### The formation energy, density and volume per atom of crystals that contain oxygen

In this section we turn to 9 crystals that contain oxygen, whose formation energy, density and volume per atom were calculated with SevenNet-0+D3(BJ) using SevenNet and are set out in the table below. The column of mean atomic masses is derived from the formulae and does not depend on the calculations.

```
crystal            formation energy (eV/atom)  density (g/cm³)  mean atomic mass (u)  volume per atom (Å³)
TiO2 (P4_2/nmc)                         -3.02            4.539                 26.62                   9.7
ZrSiO4 (I4_1md)                         -2.91            4.883                 30.55                  10.4
Zn2SiO4 (I-42d)                         -2.09            4.562                 31.83                  11.6
K4SiSnO6 (P2_1/m)                       -2.04            3.475                 33.27                  15.9
Ti2SO (Imm2)                            -1.91            4.902                 35.95                  12.2
NbInO4 (P2/c)                           -2.24            6.061                 45.29                  12.4
ZrSO (P2_13)                            -2.59            4.943                 46.43                  15.6
Sb2O3 (Pccn)                            -1.42            5.987                 58.30                  16.2
SrHf2PbO6 (Imm2)                        -3.10            9.004                 74.78                  13.8
```

The highest density in the table belongs to SrHf2PbO6 and the lowest to K4SiSnO6, the two values being 9.004 g/cm³ and 3.475 g/cm³. Comparing the density with the mean atomic mass, one finds that the two mostly rise together, a higher density going with a higher mean atomic mass in most of the table. Compare ZrSiO4 and K4SiSnO6. Although the density of ZrSiO4 is higher (4.883 g/cm³ against 3.475 g/cm³), its mean atomic mass (30.55 u) is lower than the 33.27 u of K4SiSnO6. Although the atoms of K4SiSnO6 are heavier, K4SiSnO6 is the less dense of the two, because those atoms take up more room: the volume per atom is 15.9 Å³ for K4SiSnO6 against 10.4 Å³ for ZrSiO4. Since density is the mean atomic mass divided by the volume per atom, this larger volume accounts for the result entirely. The 3 crystals that contain silicon have a mean density of 4.307 g/cm³, whereas the others average 5.906 g/cm³.